# The mean nearest-neighbour distance and maximum zone-centre phonon frequency without LO shift of crystals that contain lead

We calculated the mean nearest-neighbour distance and maximum zone-centre phonon frequency without LO shift for 11 crystals that contain lead with PET-OMat-S in UPET. The results are given in the table.

\begin{tabular}{lrr}
\hline
crystal & mean nearest-neighbour distance (Å) & max. phonon at Γ, no LO shift (cm⁻¹) \\
\hline
La6AlPb (P4/mmm) & 3.5239 & 162.6 \\
AgAuPb6 (R-3m) & 3.2153 & 79.4 \\
Sn2PbSe3 (P-3m1) & 3.0421 & 151.4 \\
ThPtPb (P-62m) & 2.9991 & 128.7 \\
ZnPb2Te2Se (P3m1) & 2.9106 & 144.5 \\
SiSnPb8 (Cm) & 2.8947 & 253.8 \\
ZnPb2Te2Se (I4mm) & 2.8675 & 150.3 \\
Ge15Pb (P3m1) & 2.5206 & 269.4 \\
Li2PbPN (P4/mmm) & 2.2662 & 576.1 \\
GePbC2 (P-4m2) & 2.0989 & 617.4 \\
ScTaPb2O6 (Pmm2) & 2.0604 & 721.3 \\
\hline
\end{tabular}

The largest mean nearest-neighbour distance in the table belonged to La6AlPb, at 3.5239 Å, while ScTaPb2O6 had the smallest mean nearest-neighbour distance, at 2.0604 Å. When the crystals were compared by mean nearest-neighbour distance and by maximum zone-centre phonon frequency without LO shift, a larger mean nearest-neighbour distance was mostly matched by a lower maximum zone-centre phonon frequency without LO shift. Comparing La6AlPb with ThPtPb gave a counterexample. The mean nearest-neighbour distance of La6AlPb, 3.5239 Å, was larger than that of ThPtPb, 2.9991 Å, whereas its maximum zone-centre phonon frequency without LO shift, 162.6 cm⁻¹, was higher than the 128.7 cm⁻¹ found for ThPtPb.

The calculations said nothing about whether every one of these crystals can be synthesised. Some are known only as predictions.